Listed here are 10 point defects in crystals that contain tin with their distance to the site's neighbours, maximum gap near the Fermi level and change in volume per atom. These are calculated values, obtained with r2SCAN in the unnamed plane-wave code, not measurements.

| crystal | crystal structure | defect | mean distance to neighbours (Å) | max. gap near the Fermi level (eV) | change in volume (%) |
|---|---|---|---|---|---|
| Sr2HfSnO6 | C2/m | 4.17% F | 2.275 | 3.50 | 1.99 |
| CaSnO3 | R-3 | Se-doped, cell of 40 atoms | 2.598 | 2.90 | 3.52 |
| Ca2SnO4 | Pbam | Pb-doped, cell of 28 atoms | 2.199 | 2.84 | 1.48 |
| SnSiO4 | Cmmm | 12.5% N | 2.063 | 1.85 | 1.84 |
| SrSnO3 | Imma | 16.7% S | 2.481 | 1.54 | 12.46 |
| SiSn6O8 | F-43m | Fe-doped, cell of 60 atoms | 1.886 | 1.30 | 0.15 |
| SnO2 | rutile | 25% Pd | 2.014 | 0.46 | -2.89 |
| Ag2HgSnSe2S2 | C2 | 12.5% Au | 2.743 | 0.44 | -0.41 |
| Sn3Pb3SeS5 | Cm | 16.7% Li | 2.893 | 0.22 | -5.47 |
| SnTe | rock salt | 6.25% S | 3.131 | 0.20 | 0.53 |

The change in volume per atom ranges from -5.47 % for Sn3Pb3SeS5 with 16.7% Li to 12.46 % for SrSnO3 with 16.7% S. As a rule, crystals with a larger change in volume per atom also have a larger maximum gap near the Fermi level, though the tendency is not strict. Compare SnTe with 6.25% S with SnO2 with 25% Pd: the change in volume per atom of SnTe with 6.25% S is larger (0.53 % against -2.89 %), while its maximum gap near the Fermi level is smaller (0.20 eV against 0.46 eV). This runs against the tendency. The same departure from the tendency also appears for SrSnO3 with 16.7% S and Sr2HfSnO6 with 4.17% F: the change in volume per atom of SrSnO3 with 16.7% S is larger (12.46 % versus 1.99 %), but its maximum gap near the Fermi level is smaller, at 1.54 eV compared with 3.50 eV. Averaged over the 7 crystals that contain oxygen, the change in volume per atom is 2.65 %, compared with -1.78 % for the rest.